**Crystals of space group P3m1 that contain sulfur: elastic constant C33, elastic constant C13, lattice parameter a and minimum optical phonon frequency**

For 6 crystals of space group P3m1 that contain sulfur, we calculated the elastic constant C33, elastic constant C13, lattice parameter a and minimum optical phonon frequency with PBEsol in CP2K, and the results are collected in the table below.

```
crystal    C33 (GPa)  C13 (GPa)  a (Å)  min. optical phonon at Γ (cm⁻¹)
Hg4TeSe2S       77.7      35.02  4.390                             16.2
Pb4TeSeS2       20.3      15.33  5.188                             24.9
Zn4TeSeS2      126.0      38.80  3.980                             36.5
Hg4Se3S         83.0      36.52  4.320                             19.0
Ni2SeS         151.7      80.02  3.636                             54.8
Cd3TeSeS        78.0      33.54  4.370                             24.9
```

Crystals with a larger lattice parameter a tend to have a lower minimum optical phonon frequency. One departure from this trend involves Pb4TeSeS2 and Hg4Se3S: although the lattice parameter a of Pb4TeSeS2 is larger (5.188 Å versus 4.320 Å), its minimum optical phonon frequency, 24.9 cm⁻¹, is higher than that of Hg4Se3S, 19.0 cm⁻¹. At 54.8 cm⁻¹, the minimum optical phonon frequency of Ni2SeS is the highest in the table. That of Hg4TeSe2S, 16.2 cm⁻¹, is the lowest.